For 7 crystals that contain bromine the table gives minimum direct gap and formation energy. The numbers were calculated with WC, run in Quantum ESPRESSO 7.5.

| crystal | structure | minimum direct gap (eV) | formation energy (eV/atom) |
|---|---|---|---|
| NaAgBrF | R3m | 1.17 | -1.335 |
| CsBr | rock salt | 4.42 | -1.907 |
| NaBr | rock salt | 4.05 | -1.672 |
| NaAgIBr | R3m | 1.88 | -0.918 |
| RbBr | rock salt | 4.28 | -1.857 |
| AgBr | rock salt | 2.53 | -0.370 |
| KBr | rock salt | 4.37 | -1.848 |

The highest formation energy belongs to AgBr, at -0.370 eV/atom, and the lowest formation energy to CsBr, at -1.907 eV/atom. On the whole, the crystals with a higher formation energy are the ones with a smaller minimum direct gap. AgBr breaks this: its formation energy is higher than that of NaAgBrF, -0.370 eV/atom against -1.335 eV/atom, yet its minimum direct gap is larger, 2.53 eV against 1.17 eV. The mean formation energy is -0.874 eV/atom for the 3 crystals that contain silver and -1.821 eV/atom for all the others. Down one group, NaBr -1.672 eV/atom, KBr -1.848 eV/atom, RbBr -1.857 eV/atom, CsBr -1.907 eV/atom, the formation energy decreases each time.